Results for crystals that contain niobium: volume per atom and formation energy

The table lists the volume per atom and formation energy of 7 crystals that contain niobium. All values were calculated with PBE in Quantum ESPRESSO.

```json
[
  {"crystal": "Nb2ZnSe6", "structure": "P4_2/mnm", "volume per atom (Å³)": 23.9, "formation energy (eV/atom)": -0.493},
  {"crystal": "Zr2NbCN2", "structure": "I4mm", "volume per atom (Å³)": 11.9, "formation energy (eV/atom)": -1.270},
  {"crystal": "Hf3NbO8", "structure": "I-42m", "volume per atom (Å³)": 11.2, "formation energy (eV/atom)": -3.163},
  {"crystal": "Hf3TiNb2N6", "structure": "C2/m", "volume per atom (Å³)": 11.1, "formation energy (eV/atom)": -1.496},
  {"crystal": "NbVC2", "structure": "P-6", "volume per atom (Å³)": 10.9, "formation energy (eV/atom)": -0.026},
  {"crystal": "NbRu2N3", "structure": "P-3m1", "volume per atom (Å³)": 10.1, "formation energy (eV/atom)": 0.085},
  {"crystal": "Ti2NbN3", "structure": "C2/m", "volume per atom (Å³)": 10.0, "formation energy (eV/atom)": -1.499}
]
```

The formation energy ranges from −3.163 eV/atom for Hf3NbO8 to 0.085 eV/atom for NbRu2N3. Knowing the volume per atom of a crystal in this table says little about its formation energy.